Mean nearest-neighbour distance and formation energy in crystals that contain cadmium, calculated values

The table lists mean nearest-neighbour distance and formation energy for 15 crystals that contain cadmium. All values were calculated with PBEsol in VASP.

| crystal | structure | mean nearest-neighbour distance (Å) | formation energy (eV/atom) |
|---|---|---|---|
| CdSn2Pb2Te5 | P4mm | 3.0686 | -0.154 |
| Cs2CdHgCl6 | Fm-3m | 2.8264 | -1.377 |
| Li2CdAg | F-43m | 2.7988 | -0.233 |
| CdSn2As2 | R-3m | 2.7801 | -0.071 |
| Cd3Hg3Te5Se | Cm | 2.7597 | -0.263 |
| Al2GaCd3Bi3Te3 | Cm | 2.7213 | -0.140 |
| BeCd4Te5 | R3m | 2.6960 | -0.316 |
| CdCu2SnTe4 | Ama2 | 2.6207 | -0.158 |
| Cd5TeSeS3 | Imm2 | 2.5844 | -0.540 |
| LiCdO2 | R-3m | 2.1946 | -1.086 |
| CdO | wurtzite | 2.1922 | -1.023 |
| La2CdSnO6 | P4/mmm | 2.1772 | -2.171 |
| Cd2SnO4 | Pbam | 2.1365 | -1.412 |
| CdNi3O4 | C2/m | 2.0785 | -0.674 |
| MgCdAs2O7 | C2 | 1.7847 | -1.591 |

The mean nearest-neighbour distance of CdSn2Pb2Te5 is 3.0686 Å, the largest here. The mean nearest-neighbour distance of MgCdAs2O7 is 1.7847 Å, the smallest here. A higher formation energy mostly goes with a larger mean nearest-neighbour distance in this table. An example that breaks the trend is CdCu2SnTe4, whose formation energy of -0.158 eV/atom is higher than the -1.377 eV/atom of Cs2CdHgCl6, but whose mean nearest-neighbour distance of 2.6207 Å is smaller than the 2.8264 Å of Cs2CdHgCl6.